### Calculated effective electron mass and band gap for crystals that contain oxygen

We calculated the effective electron mass and band gap for 9 crystals that contain oxygen, using mBJ in VASP 6.6.1, and collected the results in the table that follows. All crystal structures had been relaxed with PBE before these calculations were run. Keep in mind that the mean atomic mass is fixed by the formula and isn't calculated.

| crystal | electron mass (mₑ) | band gap (eV) | mean atomic mass (u) |
|---|---|---|---|
| ZnAg2O2 (P2_1/c) | 0.327 | 0.6 | 62.62 |
| CaZnCd2O4 (Cm) | 0.382 | 2.4 | 49.28 |
| CaZnCd2O4 (P1) | 0.381 | 2.5 | 49.28 |
| Ba3HfSn2O9 (P4/mmm) | 0.317 | 2.6 | 64.79 |
| Sc2HfGeO7 (Cmc2_1) | 3.810 | 3.0 | 41.18 |
| ZrHf2Pb3O9 (Cmm2) | 0.380 | 3.3 | 80.92 |
| Zn2WMoO8 (I-4) | 1.944 | 3.6 | 44.88 |
| LuYAl2O6 (P-3m1) | 0.459 | 5.4 | 41.38 |
| Al2SiO5 (Pnnm) | 0.483 | 7.1 | 20.26 |

If you sort by mean atomic mass, the effective electron masses tend to drop as you go, so a higher mean atomic mass mostly goes with a smaller effective electron mass. An exception is Sc2HfGeO7: its mean atomic mass is higher than that of Al2SiO5 (41.18 u against 20.26 u), yet its effective electron mass is larger (3.810 mₑ against 0.483 mₑ). If you run down the column, Sc2HfGeO7 has the largest effective electron mass at 3.810 mₑ, and Ba3HfSn2O9 has the smallest at 0.317 mₑ.